The table lists longitudinal speed of sound, elastic constant C11, elastic constant C44 and elastic constant C33 for 16 crystals of space group R3m that contain sulfur. All values were calculated with MACE-MPA-0 in MACE.

```
crystal     longitudinal speed of sound (km/s)  C11 (GPa)  C44 (GPa)  C33 (GPa)
ScCdSbS                                   3.24       42.7       11.3       51.8
Sn4Te3S5                                  3.11       53.4       14.6       45.7
Cd4Te2SeS                                 3.26       59.7       10.9       66.5
Mn4Te2SeS                                 3.64       60.1       11.9       63.0
Hg4Te2SeS                                 2.80       62.2       12.5       68.9
Cd2TeS                                    3.38       62.3       11.9       69.2
Hg7Se5S2                                  2.82       63.9       11.2       72.2
Mg4Te2SeS                                 4.53       70.0       12.8       81.7
Cd7Se2S5                                  3.70       71.3       11.8       77.6
ZnCuTeS                                   3.73       74.0       14.1       93.1
GdAgS2                                    3.08       74.1        6.3       35.8
Zn4Te2SeS                                 3.85       78.8       18.0       95.1
Zn3Cd2Se4S                                3.92       81.2       16.6       96.4
BeHgS2                                    4.09       85.2       23.4      144.3
Zn4HgSe2S3                                4.13       92.5       19.7      113.8
MgZnS2                                    5.67      102.4       19.4      112.2
```

At 5.67 km/s, MgZnS2 has the highest longitudinal speed of sound in the table. At the other end stands Hg4Te2SeS, with 2.80 km/s. The longitudinal speed of sound and the elastic constant C33 tend to rise together in this table. Compare Mn4Te2SeS with Hg7Se5S2. The longitudinal speed of sound of Mn4Te2SeS is higher: 3.64 km/s against 2.82 km/s. The elastic constant C33 of Mn4Te2SeS is lower: 63.0 GPa against 72.2 GPa. In the table, 5 crystals contain zinc. Their mean longitudinal speed of sound is 4.26 km/s, against 3.42 km/s for the rest. A calculated crystal need not be one that can be made. Several of these exist only on paper.